## Gap between filled and empty levels and maximum atomic spin moment of point defects in crystals that contain hafnium

The following table holds calculated values. It gives the gap between filled and empty levels and maximum atomic spin moment for 8 point defects in crystals that contain hafnium. The calculations used PBE0@PBE in GPAW 26.7.0. The crystal structures had been relaxed beforehand with a different method, PBE.

| crystal | crystal structure | defect | gap between filled and empty levels (eV) | max. spin moment of an atom (μB) |
|---|---|---|---|---|
| Zr3Hf3N4O6 | Cm | 12.5% C | 1.5 | 0.173 |
| Zr3HfO8 | Amm2 | 12.5% N | 2.2 | 0.231 |
| Ca2ZrHfS6 | R3 | P-doped, cell of 30 atoms | 1.8 | 0.246 |
| ZrHfSi2O8 | I-4m2 | 12.5% N | 2.8 | 0.279 |
| ZrHfO4 | P-4m2 | Zr vacancy, cell of 23 atoms | 2.3 | 0.416 |
| ZrHfGe2O8 | I-4 | Ge vacancy (site 1 of 2), cell of 23 atoms | 2.7 | 0.427 |
| HfGeO4 | I4_1/a | Ge vacancy, cell of 23 atoms | 2.7 | 0.430 |
| ZrHf2MoO8 | Amm2 | O vacancy (site 3 of 6), cell of 23 atoms | 2.9 | 1.631 |

As a rule, a larger gap between filled and empty levels goes with a larger maximum atomic spin moment in this table. ZrHfSi2O8 with 12.5% N and the Ge vacancy in ZrHfGe2O8 form an exception. ZrHfSi2O8 with 12.5% N has the larger gap between filled and empty levels of the two, with 2.8 eV against 2.7 eV. Its maximum atomic spin moment, however, is smaller, with 0.279 μB against 0.427 μB. The maximum atomic spin moment ranges from 0.173 μB for Zr3Hf3N4O6 with 12.5% C to 1.631 μB for the O vacancy in ZrHf2MoO8.